Density of states near the Fermi level and density, crystals that contain tin

11 crystals that contain tin with their density of states near the Fermi level and density, calculated with AM05 in SIESTA. These calculations do not show whether all of these crystals can be made. Some exist only on paper.

| crystal | structure | DOS within 0.2 eV of the Fermi level (states/eV per atom) | density (g/cm³) |
|---|---|---|---|
| Ge3Sn | P-4m2 | 0.04 | 5.295 |
| GeSnAs2 | I-42d | 0.27 | 5.678 |
| CaGe2Sn | P4/mmm | 0.42 | 5.734 |
| CaIn2Sn | P4/mmm | 0.46 | 6.300 |
| ZnCdSn2O4 | P4/mmm | 0.17 | 7.118 |
| SnPbBiAs | R3m | 0.38 | 7.354 |
| Al2SnPbO6 | P4/mmm | 0.25 | 7.535 |
| LaSn3 | Cu3Au type | 0.58 | 7.609 |
| Cu2Sn | P4/nmm | 0.31 | 8.786 |
| Cu3Ag3Sn2 | Pmm2 | 0.27 | 9.537 |
| Au5Sn | R32 | 0.27 | 17.182 |

Density is highest for Au5Sn (17.182 g/cm³) and lowest for Ge3Sn (5.295 g/cm³). Density shows no clear dependence on density of states near the Fermi level among these crystals. 3 crystals contain germanium. Their mean density is 5.569 g/cm³, that of the others 8.928 g/cm³.